# Crystals of four elements: formation energy and mean nearest-neighbour distance

Below you will find 21 crystals of four elements with their formation energy and mean nearest-neighbour distance, all of them computed with PET-OMat-S in UPET 0.3.1.

| crystal | formation energy (eV/atom) | mean nearest-neighbour distance (Å) |
|---|---|---|
| La2ZnPd2Sn (Pc) | -0.7507 | 2.745 |
| Y2Sc4InN7 (R3m) | -1.5583 | 2.316 |
| MgZnCd4Te6 (Cm) | -0.5311 | 2.776 |
| ScAlAsP (Pmn2_1) | -0.7483 | 2.448 |
| Sc2CoSiN4 (P-6m2) | -0.7885 | 1.934 |
| TiMoSiC3 (P3m1) | 0.1051 | 1.959 |
| In2B4P3N3 (Cm) | -0.0678 | 1.785 |
| SrTiNi2P2 (R3m) | -0.7359 | 2.403 |
| CeNi2B2C (I4/mmm) | -0.5029 | 1.874 |
| Li2FeP2S6 (P312) | -0.5861 | 2.201 |
| ZrNb5CN5 (P4mm) | -1.0333 | 2.194 |
| BaSrCd4Sb4 (P2/m) | -0.5155 | 3.037 |
| ZrNb2Mo3N6 (P3m1) | -0.6975 | 2.169 |
| Ni2Ir2SiGe (P-6m2) | -0.2983 | 2.438 |
| NiPdPt2Ge4 (Pm) | -0.4134 | 2.471 |
| Hf3Co4Ni2Si6 (F222) | -0.7411 | 2.366 |
| MnFe2Ni5Pd4 (P4mm) | -0.0863 | 2.566 |
| Zr2HfTiSi4 (Pmm2) | -0.5202 | 2.688 |
| Ti2CoNiSi2 (P2_1/m) | -0.8193 | 2.391 |
| MgZn2HgS4 (P3m1) | -0.7677 | 2.404 |
| ZrHfTi2Si4 (P-1) | -0.8007 | 2.541 |

TiMoSiC3 has the highest formation energy in the table, 0.1051 eV/atom, and Y2Sc4InN7 the lowest, -1.5583 eV/atom. Knowing the mean nearest-neighbour distance of one of these crystals doesn't tell you much about its formation energy. On average, the formation energy is -1.0317 eV/atom for the 3 crystals that contain scandium and -0.5424 eV/atom for the remaining ones. The mean nearest-neighbour distance is almost the same for Sc2CoSiN4 and TiMoSiC3, 1.934 Å and 1.959 Å, while the formation energy differs clearly, -0.7885 eV/atom against 0.1051 eV/atom. Keep in mind that these calculations say nothing about whether each crystal can actually be made. Some of them are known only on paper.